### Lattice parameter a and density in crystals of space group P6_3mc that contain carbon

This table covers 8 crystals of space group P6_3mc that contain carbon. It gives their lattice parameter a and density, calculated with MACE-MPA-0. The program was MACE. The mass column needs no calculation. The formula fixes it.

| crystal | a (Å) | mean atomic mass (u) | density (g/cm³) |
|---|---|---|---|
| SiC | 3.104 | 20 | 3.2 |
| Si2GeC3 | 3.156 | 27 | 4.1 |
| GeC | 3.265 | 42 | 5.7 |
| SnC | 3.568 | 65 | 6.7 |
| WC | 3.570 | 98 | 13.5 |
| Sc5C3N | 3.713 | 31 | 3.3 |
| GeSn2C | 3.894 | 81 | 6.0 |
| GePb2C | 4.057 | 125 | 8.3 |

GePb2C has the largest lattice parameter a in the table, 4.057 Å. SiC has the smallest lattice parameter a, 3.104 Å. In most cases a larger lattice parameter a goes with a higher mean atomic mass. This is a tendency, not a law. An exception: Sc5C3N has a larger lattice parameter a than SnC (3.713 Å against 3.568 Å). Its mean atomic mass is lower all the same (31 u against 65 u). One element moves down its group in the series SiC 3.104 Å, GeC 3.265 Å, SnC 3.568 Å. The lattice parameter a increases at every step.